The table below covers 14 crystals that contain strontium. The mean nearest-neighbour distance and band gap in it were calculated with r2SCAN, using VASP.

```
crystal     structure  mean nearest-neighbour distance (Å)  band gap (eV)
Sr2SO            Pmma                               2.7240            1.8
SrCu3O4        P4/mmm                               2.0147            0.0
SrPbO2         P4/mmm                               2.5846            0.5
NaSrInHg       P4/nmm                               3.3412            0.0
SrTi2SnO6       Fm-3m                               2.1206            1.7
SrMg        CsCl type                               3.6339            0.0
Na4SrCO         P-6m2                               2.4021            0.0
BaSrZrTiO6       Pmmm                               2.1689            2.7
SrRuO3       P6_3/mmc                               2.1207            0.0
BaSrHfPbO6      F-43m                               2.2437            3.0
Sr2SbPO6        Fm-3m                               1.9957            2.3
Sr2TiIrO6        I4/m                               2.0946            0.0
Sr3V2O7        I4/mmm                               2.0849            0.0
SrLaCuO4         I4mm                               2.1072            0.0
```

The mean nearest-neighbour distance spans from 1.9957 Å for Sr2SbPO6 up to 3.6339 Å for SrMg. For band gap and mean nearest-neighbour distance, there's no clear pattern across the table.